## Films that contain tin and their calculated electron affinity, surface energy relative to the bulk and H2 and minimum direct gap

The following table reports calculated electron affinity, surface energy relative to the bulk and H2 and minimum direct gap for 9 films that contain tin. The calculations were made with PBE, and VASP was used throughout.

| crystal | crystal structure | film | electron affinity (eV) | surface energy against bulk and H2 (J/m²) | minimum direct gap (eV) |
|---|---|---|---|---|---|
| Si2GeSn(11-20) | R3m | 4.1 Å, H-capped | 3.104 | 0.15 | 1.97 |
| Si3GeSn2(010) | Cm | 6.2 Å, H-capped | 3.481 | 0.18 | 1.21 |
| Si4GeSn(010) | Imm2 | 4.0 Å, H-capped | 3.281 | 0.18 | 1.53 |
| SiGe2Sn(11-20) | R3m | 8.3 Å, H-capped | 3.638 | 0.22 | 1.16 |
| Si3Sn(010) | Fmm2 | 9.7 Å, H-capped | 3.771 | 0.28 | 0.97 |
| GeSn(11-20) | R-3m | 4.4 Å, H-capped | 3.625 | 0.29 | 1.60 |
| Ge3Sn(11-20) | P3m1 | 6.3 Å, H-capped | 3.342 | 0.32 | 1.65 |
| Si2GeSn3(010) | Imm2 | 8.6 Å, H-capped | 4.071 | 0.33 | 0.19 |
| SiGeSn2(110) | C2/m | 18.3 Å, H-capped | 4.243 | 0.45 | 0.31 |

As a rule, the electron affinity and the minimum direct gap move in opposite directions in this table, although individual crystals may depart from this. An exception is found in GeSn(11-20) and Si3GeSn2(010). The electron affinity of GeSn(11-20) is larger (3.625 eV against 3.481 eV), but its minimum direct gap, at 1.60 eV, is larger than that of Si3GeSn2(010), at 1.21 eV. The values of minimum direct gap lie between 0.19 eV, found for Si2GeSn3(010), and 1.97 eV, found for Si2GeSn(11-20).